The maximum atomic spin moments of crystals of two elements

We calculated the maximum atomic spin moments for 10 crystals of two elements with LDA in GPAW 26.7.0. The results are given in the table. The calculations started from structures that had been relaxed with PBEsol. The column for mean atomic mass did not come from the calculations. It was worked out from the formula.

<table>
<tr><th>crystal</th><th>structure</th><th>max. spin moment of an atom (μB)</th><th>mean atomic mass (u)</th></tr>
<tr><td>FeAu7</td><td>Fm-3m</td><td>2.9</td><td>179.3</td></tr>
<tr><td>Cr2Te3</td><td>P-31c</td><td>2.8</td><td>97.4</td></tr>
<tr><td>MnTe2</td><td>Pa-3</td><td>2.7</td><td>103.4</td></tr>
<tr><td>CrSb2</td><td>Pnn2</td><td>2.2</td><td>98.5</td></tr>
<tr><td>Fe2As</td><td>P4/nmm</td><td>2.0</td><td>62.2</td></tr>
<tr><td>AlCo4</td><td>R-3m</td><td>1.6</td><td>52.5</td></tr>
<tr><td>NiO</td><td>R-3m</td><td>1.2</td><td>37.3</td></tr>
<tr><td>Co4B3</td><td>C2/c</td><td>0.1</td><td>38.3</td></tr>
<tr><td>NiAg</td><td>Cmmm</td><td>0.1</td><td>83.3</td></tr>
<tr><td>Nb6Co7</td><td>R-3m</td><td>0.0</td><td>74.6</td></tr>
</table>

- As a rule, though not without exceptions, the crystals with the larger maximum atomic spin moment were also those with the higher mean atomic mass.
- Comparing NiO with Nb6Co7 gave a counterexample. The maximum atomic spin moment of NiO, 1.2 μB, was larger than that of Nb6Co7, 0.0 μB, whereas its mean atomic mass, 37.3 u, was lower than the 74.6 u found for Nb6Co7.
- At one end of the range stood FeAu7, with a maximum atomic spin moment of 2.9 μB, the largest maximum atomic spin moment in the table. At the other end stood Nb6Co7, with 0.0 μB.
- We split the table into the 3 crystals that contain cobalt and the others. The mean maximum atomic spin moment was 0.6 μB for the first group and 2.0 μB for the second.